Calculated values of the mean nearest-neighbour distance and density are reported for 8 crystals of two elements. LAMMPS 22 Jul 2025 was used throughout, with EAM as the method. The values of the mean atomic mass follow from the formula of each crystal and are not computed quantities.

```
crystal  structure  mean nearest-neighbour distance (Å)  mean atomic mass (u)  density (g/cm³)
ReW4          R-3m                                2.699                184.31           20.087
ReW3         Pm-3n                                2.573                184.43           19.622
TaW3          Ama2                                2.641                183.12           17.828
AgMo3         P2/m                                2.704                 98.93           10.014
Ni3Cu       I4/mmm                                2.505                 59.91            8.943
CoNi2    CdI2 type                                2.443                 58.77            8.799
TiCu7        P-6m2                                2.588                 61.59            8.045
Mg7Ti        Fm-3m                                3.132                 27.25            2.083
```

The largest mean nearest-neighbour distance in the table is found for Mg7Ti (3.132 Å), and the smallest for CoNi2 (2.443 Å). No clear relation between the mean nearest-neighbour distance and the mean atomic mass is apparent in this table.